In the table that follows, 6 crystals of space group I-4m2 are listed together with their density and volume per atom. These values were not measured but calculated, with CHGNet 0.3.0+D3(BJ) in the chgnet package. The column with the mean atomic mass did not come from the calculations but from the formulas.

```json
[
  {"crystal": "LaNbSi2O8", "density (g/cm³)": 4.8, "mean atomic mass (u)": 35, "volume per atom (Å³)": 12.01},
  {"crystal": "Zr2SiSnO8", "density (g/cm³)": 5.1, "mean atomic mass (u)": 38, "volume per atom (Å³)": 12.35},
  {"crystal": "YSc2InN4", "density (g/cm³)": 5.9, "mean atomic mass (u)": 44, "volume per atom (Å³)": 12.41},
  {"crystal": "Ga3As2N", "density (g/cm³)": 5.6, "mean atomic mass (u)": 62, "volume per atom (Å³)": 18.37},
  {"crystal": "Cd3Hg2S5", "density (g/cm³)": 5.8, "mean atomic mass (u)": 90, "volume per atom (Å³)": 25.55},
  {"crystal": "Cd3Hg2Se5", "density (g/cm³)": 6.5, "mean atomic mass (u)": 113, "volume per atom (Å³)": 29.15}
]
```

The largest volume per atom in the table was that of Cd3Hg2Se5, 29.15 Å³, and the smallest was that of LaNbSi2O8, 12.01 Å³. Without exception, the crystals fell in the same order whether they were ranked by the volume per atom or by the mean atomic mass. Whether every one of these crystals could be made was not settled by such calculations. Some were known only on paper.